Exercise: band gap, Poisson's ratio and Young's modulus for a set of crystals that contain oxygen

We calculated the band gap, Poisson's ratio and Young's modulus for 10 crystals that contain oxygen with r2SCAN in the unnamed code. The results are given in the table.

```
crystal	band gap (eV)	Poisson's ratio	Young's modulus (GPa)
BaRuO3 (cubic perovskite)	0.00	0.252	256
Mg2Sb3AsO12 (Cmm2)	1.85	0.254	283
Sc2AlInO6 (R3)	4.54	0.306	229
WO3 (Cmcm)	1.90	0.310	181
LuWO4 (Cmmm)	0.00	0.321	222
MgCo2O4 (spinel)	1.78	0.328	222
TaAlO4 (I4_1/amd)	4.31	0.329	273
ScNbO4 (P2/c)	4.00	0.330	184
IrO2 (I4_1/amd)	0.00	0.331	218
TiSnO4 (I-4m2)	2.77	0.374	141
```

Comparing the columns for band gap and Poisson's ratio revealed no clear tendency in either direction.